## Table of crystals that contain tantalum with their density, formation energy and maximum zone-centre phonon frequency without LO shift

Calculations with MACE-MPA-0, run in MACE, provide the density, formation energy and maximum zone-centre phonon frequency without LO shift of the 13 crystals that contain tantalum in the table below. Unlike the other columns, the mean atomic mass comes from the formula alone, not from the calculations.

<table>
<tr><th>crystal</th><th>structure</th><th>density (g/cm³)</th><th>mean atomic mass (u)</th><th>formation energy (eV/atom)</th><th>max. phonon at Γ, no LO shift (cm⁻¹)</th></tr>
<tr><td>TaAsP4O10</td><td>Pc</td><td>3.7</td><td>33.7</td><td>-1.84</td><td>974</td></tr>
<tr><td>Y2TaNbO8</td><td>P2</td><td>6.3</td><td>48.3</td><td>-3.35</td><td>766</td></tr>
<tr><td>KLiTa2O6</td><td>R32</td><td>6.7</td><td>50.4</td><td>-2.78</td><td>907</td></tr>
<tr><td>TaNb2Al9</td><td>Immm</td><td>5.5</td><td>50.8</td><td>-0.41</td><td>371</td></tr>
<tr><td>Ti2TaC2</td><td>P6_3/mmc</td><td>7.8</td><td>60.1</td><td>-0.67</td><td>621</td></tr>
<tr><td>Ba2TaSbO6</td><td>P4/mmm</td><td>7.2</td><td>67.3</td><td>-2.62</td><td>654</td></tr>
<tr><td>HfTaO4</td><td>P2_1/c</td><td>9.5</td><td>70.6</td><td>-3.19</td><td>601</td></tr>
<tr><td>TaNiSi2</td><td>P4/mmm</td><td>9.2</td><td>74.0</td><td>-0.29</td><td>308</td></tr>
<tr><td>TaAsO</td><td>P2_1/c</td><td>9.5</td><td>90.6</td><td>-1.35</td><td>440</td></tr>
<tr><td>TaNb4As5</td><td>C2/m</td><td>8.4</td><td>92.7</td><td>-0.33</td><td>227</td></tr>
<tr><td>HfTa4C5</td><td>Immm</td><td>14.0</td><td>96.2</td><td>-0.75</td><td>638</td></tr>
<tr><td>TaCuRh3W</td><td>R3m</td><td>13.8</td><td>122.8</td><td>0.03</td><td>338</td></tr>
<tr><td>HfTaZnRe</td><td>F-43m</td><td>15.2</td><td>152.8</td><td>-0.17</td><td>157</td></tr>
</table>

The maximum zone-centre phonon frequency without LO shift and the formation energy tend to move in opposite directions: a higher maximum zone-centre phonon frequency without LO shift usually comes with a lower formation energy. TaAsP4O10 runs against this tendency: its maximum zone-centre phonon frequency without LO shift is higher than that of HfTaO4 (974 cm⁻¹ against 601 cm⁻¹), yet its formation energy is higher (-1.84 eV/atom against -3.19 eV/atom).